## Computed substitution energy, density of states near the Fermi level and change in volume per atom of tantalum-doped crystals

Unnamed-code calculations at the HSE06 level provide the substitution energy, density of states near the Fermi level and change in volume per atom listed here for 10 tantalum-doped crystals.

```
crystal   crystal structure                      defect  substitution energy (eV)  DOS within 0.4 eV of the Fermi level (states/eV per atom)  change in volume (%)
MoSi2                I4/mmm  Ta-doped, cell of 27 atoms                     0.628                                                        0.1                 0.982
Ru                      hcp  Ta-doped, cell of 36 atoms                    -0.977                                                        0.6                 0.953
Nb4WMo3              P4/mmm  Ta-doped, cell of 32 atoms                     0.322                                                        0.6                 0.492
NbIr                 P4/mmm  Ta-doped, cell of 32 atoms                    -0.282                                                        0.6                 0.111
TiAg                 P4/nmm  Ta-doped, cell of 32 atoms                     0.518                                                        0.4                 0.096
Au5Sn                   R32  Ta-doped, cell of 24 atoms                     0.724                                                        0.3                 0.014
ZrHfSbAs             P6_3mc  Ta-doped, cell of 32 atoms                     2.077                                                        0.2                -0.832
Zr5Ge3             P6_3/mcm  Ta-doped, cell of 32 atoms                     1.373                                                        0.4                -0.883
HfB2                 P6/mmm  Ta-doped, cell of 24 atoms                     0.975                                                        0.1                -1.218
BaSi2             CdI2 type  Ta-doped, cell of 27 atoms                     3.157                                                        0.3                -2.478
```

As a rule, a larger change in volume per atom goes with a lower substitution energy in this table, though not in every case. Ta-doped MoSi2 and Ta-doped NbIr go against this tendency. The change in volume per atom of Ta-doped MoSi2 is larger (0.982 % against 0.111 %), but its substitution energy is higher (0.628 eV against -0.282 eV). The comparison of Ta-doped ZrHfSbAs with Ta-doped HfB2 gives one more exception. Here Ta-doped ZrHfSbAs shows the larger change in volume per atom, -0.832 % against -1.218 %, whereas its substitution energy of 2.077 eV is higher than the value of 0.975 eV for Ta-doped HfB2. Of all entries, Ta-doped BaSi2 has the highest substitution energy, at 3.157 eV, and Ta-doped Ru the lowest, at -0.977 eV. Here the defects carry no charge, and atoms are exchanged with the pure elements in computing their energies.